The table below lists the work function and maximum atomic spin moment of 12 films that contain niobium, all calculated with PBEsol in GPAW.

```
crystal             crystal structure                    film  work function (eV)  max. spin moment of an atom (μB)
TiNbO4(100)                     I-4m2                   7.8 Å               3.845                               0.0
NbCrC(100)                     P4/nmm                   6.2 Å               3.952                               0.9
NbZn2Fe(110)                   P4/mmm                   7.7 Å               4.258                               2.5
Nb2Cr3Co5(110)                      –  9 Å, Nb at the surface               4.280                               0.3
Nb2MnCrP2(100)                 Pmn2_1                   5.3 Å               4.335                               2.6
NbFe2(10-10)                 P6_3/mmc                   4.1 Å               4.351                               2.2
NbMnP(010)                       Pnma                   3.6 Å               4.389                               1.5
NbMnAs2(11-20)                  P-3m1                   5.1 Å               4.555                               3.4
Nb2Mo3Si10(100)                     –  8 Å, Nb at the surface               4.699                               0.2
NbCrC2(001)                         –  9 Å, Cr at the surface               4.731                               1.8
Ta2NbV2Si2Ge2(001)                  –  13 Å, V at the surface               5.065                               0.7
NbVO4(110)                     I4_1md                   9.4 Å               5.302                               1.7
```

The maximum atomic spin moments range from 0.0 μB for TiNbO4(100) to 3.4 μB for NbMnAs2(11-20). In this set of crystals, the work function shows no clear dependence on the maximum atomic spin moment.